### Values of density of states near the Fermi level, mean nearest-neighbour distance and density calculated for crystals that contain carbon

The density of states near the Fermi level, mean nearest-neighbour distance and density reported here for 19 crystals that contain carbon are calculated values. They were obtained with CP2K, using PBE+D3.

| crystal | structure | DOS within 0.2 eV of the Fermi level (states/eV per atom) | mean nearest-neighbour distance (Å) | density (g/cm³) |
|---|---|---|---|---|
| Si2GeC | R3m | 0.1 | 2.0482 | 3.651 |
| Si3GeC2 | Imm2 | 0.1 | 1.9901 | 3.803 |
| Si2GeC | Cm | 0.1 | 2.0452 | 3.838 |
| SiC | NiAs type | 0.1 | 2.0308 | 3.975 |
| SiC | rock salt | 0.1 | 2.0174 | 4.055 |
| Si2Ge3C | Imm2 | 0.1 | 2.2235 | 4.362 |
| SiGe2C | P-4m2 | 0.0 | 2.1651 | 4.590 |
| Li2Sn2C3 | R3m | 0.3 | 2.1762 | 4.766 |
| Si2Ge3Sn2C | Pm | 0.0 | 2.2422 | 4.938 |
| SnGeSiC | Pmm2 | 0.3 | 2.1303 | 5.215 |
| Ge7C | Cm | 0.1 | 2.2547 | 5.248 |
| La6ZnGeC2 | P4/mmm | 0.9 | 2.7842 | 6.044 |
| Si2Ge3Pb2C | Pm | 0.1 | 2.2700 | 6.187 |
| La6ZnSnC2 | P4/mmm | 0.9 | 2.8027 | 6.197 |
| GeSn3C2 | Imm2 | 0.1 | 2.2893 | 6.198 |
| GeSn2C | R3m | 0.3 | 2.2708 | 6.516 |
| La6ZnPbC2 | P4/mmm | 0.9 | 2.8067 | 6.682 |
| GePb3C2 | Imm2 | 0.2 | 2.3974 | 8.672 |
| Au4C3 | R-3m | 0.4 | 2.1132 | 13.356 |

Of the crystals listed, Au4C3 has the highest density (13.356 g/cm³) and Si2GeC (R3m) the lowest density (3.651 g/cm³). Where the density is higher, the mean nearest-neighbour distance is mostly larger too. Counter to this tendency, the mean nearest-neighbour distance of Au4C3 (2.1132 Å) is smaller than that of La6ZnGeC2 (2.7842 Å), even though the density of Au4C3 is higher (13.356 g/cm³ vs 6.044 g/cm³). Comparable values of the density are obtained for Si2Ge3Pb2C and La6ZnSnC2 (6.187 g/cm³ and 6.197 g/cm³). Their mean nearest-neighbour distances, however, are clearly different: 2.2700 Å for Si2Ge3Pb2C and 2.8027 Å for La6ZnSnC2. The mean density amounts to 4.461 g/cm³ for the 10 crystals that contain silicon and to 7.075 g/cm³ for all other crystals in the table.

Calculations of this kind do not show whether all of these crystals can be made, and some of them exist only on paper.